Films with (001) faces that contain silicon: density of states near the Fermi level and surface energy

The table lists density of states near the Fermi level and surface energy for 17 films with (001) faces that contain silicon, calculated with PBE in CP2K.

| crystal | crystal structure | film | DOS within 0.2 eV of the Fermi level (states/eV per atom) | surface energy (J/m²) |
|---|---|---|---|---|
| SrSi(001) | Cmcm | 16.2 Å | 0.2 | 0.57 |
| TiSi2(001) | Cmcm | 8.9 Å | 0.4 | 1.62 |
| Ni2RuSi6(001) | Immm | 11.7 Å | 0.4 | 1.58 |
| NiPdSi2(001) | P2_1/m | 11.7 Å | 0.4 | 1.69 |
| CoNi2PtSi4(001) | P2_1/m | 7.7 Å | 0.5 | 1.61 |
| CoNiSi2(001) | P2_1 | 17.9 Å | 0.5 | 1.26 |
| ZrSi2(001) | Cmcm | 5.5 Å | 0.5 | 1.66 |
| PtSi(001) | Pnma | 6.0 Å | 0.5 | 1.50 |
| TiPdSi2(001) | P2_1/m | 13.7 Å | 0.5 | 1.82 |
| CoPdSi2(001) | P2_1 | 9.3 Å | 0.6 | 1.19 |
| NiSi(001) | Pnma | 5.5 Å | 0.6 | 1.84 |
| Ta3Si4Ge2(001) | C2 | 6.7 Å | 0.8 | 2.00 |
| TiRuSi(001) | Pnma | 14.5 Å | 0.8 | 2.42 |
| Ta2NbSi6(001) | C222 | 6.6 Å | 0.9 | 2.44 |
| TiSi(001) | Pnma | 9.9 Å | 0.9 | 2.44 |
| ZrTa2Si6(001) | C222 | 6.7 Å | 0.9 | 2.40 |
| W2Si3Ge(001) | Imma | 4.0 Å | 1.0 | 2.00 |

- Density of states near the Fermi level and surface energy tend to move together here. Crystals with a higher density of states near the Fermi level mostly show a higher surface energy.
- Compared with NiPdSi2(001), CoPdSi2(001) has a higher density of states near the Fermi level (0.6 states/eV per atom against 0.4 states/eV per atom) but a lower surface energy (1.19 J/m² against 1.69 J/m²), contrary to the tendency.
- The comparison of CoNiSi2(001) with TiSi2(001) runs against the tendency too: density of states near the Fermi level is 0.5 states/eV per atom for CoNiSi2(001) and 0.4 states/eV per atom for TiSi2(001), so CoNiSi2(001) has the higher density of states near the Fermi level, but surface energy is 1.26 J/m² for CoNiSi2(001) and 1.62 J/m² for TiSi2(001), which makes it lower for CoNiSi2(001).
- The 3 crystals that contain tantalum have a mean surface energy of 2.28 J/m². For the others the mean is 1.66 J/m².